For 15 crystals of space group C2/m, we calculated mean nearest-neighbour distance and longitudinal speed of sound with PET-OMat-S, using UPET 0.3.1. The results are given in the following table. Not every crystal considered here is necessarily one that can be made. The calculations do not decide this, and some of the structures exist only on paper.

```
crystal      mean nearest-neighbour distance (Å)  longitudinal speed of sound (km/s)
Mg3Sn2PbSe6                               2.8465                               4.071
Ge8Se5S3                                  2.7661                               4.442
Na2GePbS4                                 2.6209                               3.439
Mo3Si4Ge2                                 2.6101                               7.298
NiCu3Ag2                                  2.6094                               4.360
FeCo2Pd2                                  2.4995                               4.933
Co4Ru                                     2.4789                               5.455
Al4Cu5Ir                                  2.4627                               4.689
Hf2TaNbC4                                 2.2637                               6.538
Ta3Nb2C5                                  2.2282                               6.799
Sc2AlIn2N5                                2.1910                               7.359
Ti5VC6                                    2.1362                               9.854
Na3In2CoO6                                2.1361                               5.676
TiV2WO8                                   1.9582                               7.451
V2Mn2O7                                   1.8238                               6.085
```

The mean nearest-neighbour distance ranges from 1.8238 Å for V2Mn2O7 to 2.8465 Å for Mg3Sn2PbSe6. There is a general tendency for the longitudinal speed of sound to be lower in crystals whose mean nearest-neighbour distance is larger.

Not every pair follows the rule. For Mo3Si4Ge2 the mean nearest-neighbour distance is 2.6101 Å and for Al4Cu5Ir it is 2.4627 Å, yet the longitudinal speed of sound of Mo3Si4Ge2 (7.298 km/s) is higher than that of Al4Cu5Ir (4.689 km/s). Ti5VC6 and Na3In2CoO6 have nearly the same mean nearest-neighbour distance (2.1362 Å and 2.1361 Å), but their longitudinal speed of sound differs clearly: 9.854 km/s against 5.676 km/s.